# Band gap, density and maximum zone-centre phonon frequency without LO shift across a set of crystals that contain zinc

Calculated values of band gap, density and maximum zone-centre phonon frequency without LO shift for 12 crystals that contain zinc are collected in the table. The calculations used PBE in Quantum ESPRESSO.

```
crystal       structure  band gap (eV)  density (g/cm³)  max. phonon at Γ, no LO shift (cm⁻¹)
ZnHgTeSe           Pmm2          0.000             6.55                                172.66
ZnO            P4_2/mnm          0.783             5.24                                549.71
Ca2Zn2SeS3         P3m1          1.578             3.05                                333.47
RbKZn2F6          Fm-3m          3.707             4.28                                475.83
ZnSiN2             R-3m          2.163             5.73                                704.78
Mg3ZnO4            Pmmm          2.822             4.30                                551.74
ZnO         zinc blende          0.648             5.49                                357.11
Zn3Mo        Cu3Au type          0.000             8.45                                242.67
ZnHgSe2            P3m1          0.000             6.52                                193.87
Zn2SeS             P3m1          1.394             4.61                                284.71
MgZn2CdO4            Cm          0.815             5.14                                532.52
ZnHgS2             P3m1          0.341             5.86                                307.45
```

As a rule, a larger band gap goes with a lower density in this table. ZnSiN2 runs against this: its band gap is larger than that of MgZn2CdO4 (2.163 eV against 0.815 eV), yet its density, 5.73 g/cm³, is higher than the 5.14 g/cm³ of MgZn2CdO4. The 3 crystals that contain sulfur have a mean density of 4.51 g/cm³, the others one of 5.74 g/cm³. Zn3Mo shows the highest density here (8.45 g/cm³), Ca2Zn2SeS3 the lowest (3.05 g/cm³).